For 14 crystals of space group F-43m that contain tin, the table gives density of states near the Fermi level and Fermi velocity. Everything in it was computed with r2SCAN in VASP. The atomic positions and cells were relaxed with PBE first, and the calculations here were run on those structures. The mean atomic mass is taken from the formula, not from any of the calculations.

```
crystal,DOS within 0.2 eV of the Fermi level (states/eV per atom),mean atomic mass (u),mean Fermi velocity (×10⁵ m/s)
InAu2Sn,0.5,156.9,11.670
CuAgPdSn,0.3,99.1,10.682
CuAgPtSn,0.3,121.3,10.358
AgAu2Sn,0.3,155.1,9.788
AgPd2Sn,0.4,109.9,9.493
Au2PdSn,0.3,154.8,9.133
NiCu2Sn,0.4,76.1,8.795
NiCuAgSn,0.4,87.2,8.563
CoCuAgSn,0.3,87.3,7.802
MnCoNiSn,0.2,72.8,7.392
NiAu2Sn,0.5,142.8,6.506
MnAlPtSn,0.3,98.9,5.592
MnAlCoSn,0.3,64.9,5.333
MnAlNiSn,0.4,64.8,4.868
```

Going up in Fermi velocity, the mean atomic mass mostly goes up as well: a higher Fermi velocity tends to come with a higher mean atomic mass. CuAgPdSn and Au2PdSn go against it. The Fermi velocity of CuAgPdSn is higher than that of Au2PdSn (10.682 ×10⁵ m/s and 9.133 ×10⁵ m/s), but the mean atomic mass of CuAgPdSn is lower: 99.1 u compared with 154.8 u. Likewise for NiCu2Sn and NiAu2Sn, the Fermi velocity is higher for NiCu2Sn (8.795 ×10⁵ m/s, compared with 6.506 ×10⁵ m/s for NiAu2Sn), and still the mean atomic mass of NiCu2Sn is lower (76.1 u, compared with 142.8 u). InAu2Sn has the highest Fermi velocity in the table (11.670 ×10⁵ m/s), and MnAlNiSn has the lowest Fermi velocity (4.868 ×10⁵ m/s). For the 3 crystals that contain aluminium, the mean Fermi velocity is 5.264 ×10⁵ m/s. For all the others it is 9.107 ×10⁵ m/s.